**Minimum direct gaps for a set of crystals of three elements**

This table gives calculated values of minimum direct gaps for 16 crystals of three elements. The calculations were done with PBE0 in VASP. A separate method, PBEsol, was used to relax the crystal structures before these calculations were run. Only the mean atomic mass column was not calculated in this way: it is taken from the formula.

| crystal | structure | minimum direct gap (eV) | mean atomic mass (u) |
|---|---|---|---|
| Na6PN | P-6m2 | 1.0 | 23 |
| In4As3P | Pc | 1.3 | 89 |
| Sc2GeTe4 | I-4m2 | 1.4 | 96 |
| LiRuN | P6_3mc | 2.1 | 41 |
| Cu3AgO2 | R-3m | 2.7 | 55 |
| Al4As3P | Pc | 2.8 | 45 |
| NbFeSb | half-Heusler | 2.9 | 90 |
| GaAlP2 | Cm | 3.3 | 40 |
| TaCu3S4 | P-43m | 4.2 | 62 |
| LiScS2 | R-3m | 4.4 | 29 |
| NaIF2 | R-3m | 4.9 | 47 |
| CsIF2 | R-3m | 4.9 | 74 |
| VInO4 | Cmcm | 5.4 | 38 |
| SrZrO3 | cubic perovskite | 6.0 | 45 |
| LaYO3 | P3m1 | 6.7 | 55 |
| YClO | P4/nmm | 7.1 | 47 |

In this table, the mean atomic mass and the minimum direct gap show no clear relation to each other. Among the crystals in the table, 5 contain oxygen. Their mean minimum direct gap is 5.6 eV, whereas the mean for the others is 3.0 eV. The minimum direct gap ranges from 1.0 eV for Na6PN up to 7.1 eV for YClO.